Young's modulus, longitudinal speed of sound and mean nearest-neighbour distance of crystals of two elements: calculated values

Using GPAW 26.7.0 and PBE, we determined the Young's modulus, longitudinal speed of sound and mean nearest-neighbour distance of 12 crystals of two elements. The table summarizes these results.

| crystal | Young's modulus (GPa) | longitudinal speed of sound (km/s) | mean nearest-neighbour distance (Å) |
|---|---|---|---|
| TiN (rock salt) | 457.5 | 9.941 | 2.126 |
| HfIr3 (Cu3Au type) | 397.3 | 4.932 | 2.803 |
| CrW3 (Fm-3m) | 353.3 | 5.318 | 2.696 |
| TiPt3 (Cu3Au type) | 282.8 | 4.710 | 2.791 |
| TaAl3 (I4/mmm) | 246.5 | 6.307 | 2.730 |
| AlPt3 (Cu3Au type) | 238.9 | 4.509 | 2.772 |
| AlNi (CsCl type) | 186.1 | 6.603 | 2.507 |
| CdS (rock salt) | 88.2 | 4.510 | 2.744 |
| SnSb (rock salt) | 66.5 | 3.563 | 3.090 |
| CdTe (P3_121) | 42.8 | 3.115 | 2.883 |
| MgTe (P6_422) | 35.5 | 3.688 | 2.841 |
| RbCl (CsCl type) | 22.4 | 3.015 | 3.459 |

Of the crystals listed, TiN had the highest Young's modulus (457.5 GPa) and RbCl the lowest (22.4 GPa). A higher Young's modulus was, as a rule, accompanied by a higher longitudinal speed of sound. One deviation concerned HfIr3 and AlNi. Although HfIr3 had the higher Young's modulus, with 397.3 GPa against 186.1 GPa, its longitudinal speed of sound (4.932 km/s) was lower than that of AlNi (6.603 km/s).